All of the numbers in the following table come from calculations with SevenNet-0, run in SevenNet. They give the density, longitudinal speed of sound, shear modulus and formation energy of 15 crystals of space group C2 that contain nitrogen.

| crystal | density (g/cm³) | longitudinal speed of sound (km/s) | shear modulus (GPa) | formation energy (eV/atom) |
|---|---|---|---|---|
| ZrHf5N2 | 11.8 | 4.22 | 38 | -1.0051 |
| In4N3F3 | 6.4 | 5.00 | 40 | -0.8290 |
| Sc4N3F3 | 3.6 | 7.03 | 45 | -2.5280 |
| Si3Sn3N8 | 5.2 | 6.76 | 65 | -0.3357 |
| Hf3Si3N8 | 7.4 | 6.02 | 70 | -1.2584 |
| ZrSi3Ge2N8 | 4.5 | 7.57 | 73 | -0.6835 |
| HfSi3Ge2N8 | 5.5 | 6.89 | 77 | -0.7334 |
| Y2Sc4AlIn3N10 | 5.8 | 6.93 | 82 | -1.1226 |
| Zr6Hf4VAlN12 | 9.0 | 6.51 | 91 | -1.5692 |
| Si3Ge2SnN8 | 4.8 | 8.22 | 92 | -0.4426 |
| ZrHfN2 | 10.3 | 6.21 | 96 | -1.7534 |
| Si3Ge3N8 | 4.6 | 8.97 | 114 | -0.5564 |
| Zr2Hf2TiAlN6 | 8.6 | 7.01 | 118 | -1.5785 |
| TaNb3N4 | 9.7 | 7.27 | 146 | -0.9742 |
| Ta3NbN4 | 13.1 | 6.36 | 147 | -0.9930 |

- There is a clear inverse trend between the density and the longitudinal speed of sound. On the whole, the crystals with a higher density show a lower longitudinal speed of sound.
- An exception can be found in TaNb3N4 and Si3Sn3N8. With 9.7 g/cm³, TaNb3N4 has a higher density than Si3Sn3N8 with 5.2 g/cm³, yet its longitudinal speed of sound (7.27 km/s) is higher than the longitudinal speed of sound of Si3Sn3N8 (6.76 km/s).
- Another case worth looking at is Zr6Hf4VAlN12, whose density of 9.0 g/cm³ is higher than the 6.4 g/cm³ of In4N3F3, while its longitudinal speed of sound of 6.51 km/s is nevertheless higher than the 5.00 km/s we find for In4N3F3.
- If we separate the crystals that contain germanium from the others, we find a mean longitudinal speed of sound of 7.91 km/s for these 4 and 6.30 km/s for the remaining ones.